Crystals that contain molybdenum: calculated density of states near the Fermi level, transverse speed of sound, Young's modulus and longitudinal speed of sound

Using PBE in GPAW 26.7.0, we calculate the density of states near the Fermi level, transverse speed of sound, Young's modulus and longitudinal speed of sound for each of 6 crystals that contain molybdenum. The table shows the values.

| crystal | structure | DOS within 0.2 eV of the Fermi level (states/eV per atom) | transverse speed of sound (km/s) | Young's modulus (GPa) | longitudinal speed of sound (km/s) |
|---|---|---|---|---|---|
| HfMoC | P3m1 | 0.658 | 2.3 | 161 | 5.09 |
| NbMo | CsCl type | 0.589 | 2.9 | 216 | 5.88 |
| VMoC2 | P4/mmm | 0.569 | 5.2 | 484 | 8.93 |
| NbMo2 | I4/mmm | 0.490 | 3.2 | 259 | 6.14 |
| TaMoC2 | P4/mmm | 0.470 | 4.0 | 475 | 7.09 |
| Ta3MoC4 | Pm-3m | 0.416 | 4.1 | 530 | 6.89 |

The density of states near the Fermi level is highest for HfMoC, at 0.658 states/eV per atom, and lowest for Ta3MoC4, at 0.416 states/eV per atom. The Young's modulus tends to fall as the density of states near the Fermi level rises: where the density of states near the Fermi level is higher, the Young's modulus is mostly lower. The tendency does not hold for VMoC2 and NbMo2. Although VMoC2 has the higher density of states near the Fermi level of the two, 0.569 states/eV per atom against 0.490 states/eV per atom, its Young's modulus of 484 GPa is higher than the 259 GPa of NbMo2.